In the table, 8 crystals of three elements are given with their volume per atom, formation energy and density, which were obtained from PBEsol calculations in the unnamed code.

```
crystal,structure,volume per atom (Å³),formation energy (eV/atom),density (g/cm³)
In2Au3Sb5,R3m,30.7,0.117,7.72
Si3Ge3Sn2,Cm,24.3,0.087,4.60
CoAuSn8,C222,23.2,-0.130,8.64
Pt2SnBi,P-6m2,21.3,-0.404,14.00
Nb2CrMo3,R-3m,15.9,0.089,9.13
Ni3Ag4Mo,R3m,14.2,0.303,10.29
WTeO6,Pmma,13.6,-1.457,6.22
Li3RuC4,Immm,10.2,0.197,3.46
```

When the density and the volume per atom are compared across the table, no consistent relation is found. Mean atomic mass divided by volume per atom gives the density. When u and Å³ are used, multiplication by 1.6605 yields g/cm³. Among the listed crystals, the density is highest for Pt2SnBi, at 14.00 g/cm³, and lowest for Li3RuC4, at 3.46 g/cm³.